Table of maximum atomic spin moment, gap between filled and empty levels and distance to the site's neighbours for chlorine-doped crystals

This section reports the maximum atomic spin moment, gap between filled and empty levels and distance to the site's neighbours of 10 chlorine-doped crystals. The values were calculated with the unnamed plane-wave code, using PBEsol.

```
crystal     crystal structure                      defect  max. spin moment of an atom (μB)  gap between filled and empty levels (eV)  mean distance to neighbours (Å)
Na2SO4                   Fddd  Cl-doped, cell of 28 atoms                             0.147                                      0.81                            2.543
NaLiNb2O6                  R3  Cl-doped, cell of 40 atoms                             0.190                                      0.42                            2.373
Ca2GeO4                P2_1/c  Cl-doped, cell of 28 atoms                             0.131                                      0.37                            2.630
ZnWO4                    P2/c  Cl-doped, cell of 24 atoms                             0.282                                      0.26                            2.278
Ba3SrTa2O9             P6_3/m  Cl-doped, cell of 30 atoms                             0.164                                      0.21                            3.020
SiN2                     Pa-3  Cl-doped, cell of 48 atoms                             0.267                                      0.09                            2.091
Li7BiO6                    R3  Cl-doped, cell of 28 atoms                             0.155                                      0.00                            2.408
Cu2ZnSnS4              Pmn2_1  Cl-doped, cell of 32 atoms                             0.138                                      0.00                            2.559
ZnGa2S4                   I-4  Cl-doped, cell of 35 atoms                             0.183                                      0.00                            2.507
Ba2LaRuO6                 R-3  Cl-doped, cell of 30 atoms                             1.549                                      0.00                            2.393
```

Separating the 7 crystals that contain oxygen from the others gives mean gaps between filled and empty levels of 0.30 eV and 0.03 eV, respectively. The gaps between filled and empty levels and maximum atomic spin moments in the table show no consistent connection.